For 8 crystals of space group P4/mmm that contain oxygen, the density and mean nearest-neighbour distance were calculated with PET-OMat-S in UPET 0.3.1, and the results are collected in the table. The mean atomic mass requires no calculation beyond the formula, so it is not a computed result.

```
crystal    mean atomic mass (u)  density (g/cm³)  mean nearest-neighbour distance (Å)
Ca2ZrVO6                   31.8            4.088                               2.0999
Sr2ZrVO6                   41.3            5.186                               2.1521
MoTe3O12                   41.9            5.003                               1.9047
LiGe2BiO6                  45.7            6.957                               2.0343
La2YScO6                   50.8            5.693                               2.2357
ZrCo2PbO6                  51.2            8.038                               2.0141
Ba2ZrVO6                   51.3            6.082                               2.1927
ScTaSn2O6                  55.9            6.839                               2.1487
```

The highest density in the table belongs to ZrCo2PbO6 (8.038 g/cm³), the lowest to Ca2ZrVO6 (4.088 g/cm³). The density generally follows the mean atomic mass. A higher mean atomic mass usually comes with a higher density, though not in every case. One counterexample is Ba2ZrVO6, whose mean atomic mass of 51.3 u is higher than that of LiGe2BiO6 (45.7 u), although its density, 6.082 g/cm³, is lower than the 6.957 g/cm³ of LiGe2BiO6. Ba2ZrVO6 is less dense than LiGe2BiO6 even though its atoms are heavier. The reason is the volume per atom, which is 14.0 Å³ for Ba2ZrVO6 and 10.9 Å³ for LiGe2BiO6. Since density is mean atomic mass divided by this volume, the larger volume outweighs the heavier atoms.